## Table of electron affinity, band gap and ionisation energy for films that contain gallium

None of the values in this table are measured. The electron affinity, band gap and ionisation energy of these 12 films that contain gallium come from PBEsol calculations carried out in GPAW 26.7.0 with local orbitals. The crystal structures were relaxed beforehand with a different method, PBE.

| crystal | crystal structure | film | electron affinity (eV) | band gap (eV) | ionisation energy (eV) |
|---|---|---|---|---|---|
| Sc2Al5Ga3N10(11-20) | – | 8 Å, Sc at the surface | 2.1 | 2.3 | 4.4 |
| Al5Ga3B2N10(11-20) | – | 8 Å, B at the surface | 3.3 | 2.1 | 5.4 |
| AlGa2As2P(11-20) | P3m1 | 4.0 Å | 3.6 | 1.9 | 5.4 |
| Ga5Bi2Sb3(110) | – | 11 Å, Bi at the surface | 3.7 | 0.3 | 4.0 |
| GaInSb2(11-20) | P3m1 | 9.1 Å | 3.7 | 1.0 | 4.7 |
| GaAlN2(11-20) | – | 8 Å, Ga at the surface | 3.7 | 2.0 | 5.8 |
| AlGaInAs3(010) | Imm2 | 8.3 Å | 3.9 | 1.1 | 5.0 |
| Ga5SbP4(100) | Imm2 | 8.0 Å | 4.0 | 1.2 | 5.1 |
| GaSb(110) | – | 11 Å, Sb at the surface | 4.0 | 0.4 | 4.4 |
| Al5Ga3In2N10(11-20) | – | 8 Å, In at the surface | 4.0 | 1.3 | 5.3 |
| Ga5Sb3As2(110) | – | 11 Å, As at the surface | 4.2 | 0.4 | 4.6 |
| Ga5Sb3P2(110) | – | 11 Å, P at the surface | 4.6 | 0.2 | 4.7 |

A larger band gap usually goes with a smaller electron affinity in this table. This is a tendency, and it has exceptions. Ga5SbP4(100) and Ga5Bi2Sb3(110) run against this: Ga5SbP4(100) has the larger band gap (1.2 eV against 0.3 eV), yet its electron affinity is larger (4.0 eV against 3.7 eV). Al5Ga3In2N10(11-20) and GaInSb2(11-20) form another exception. Al5Ga3In2N10(11-20) has the larger band gap (1.3 eV against 1.0 eV), yet its electron affinity is larger, with 4.0 eV compared with 3.7 eV for GaInSb2(11-20). If we sort the table by electron affinity, Ga5Sb3P2(110) comes out on top with 4.6 eV and Sc2Al5Ga3N10(11-20) at the bottom with 2.1 eV.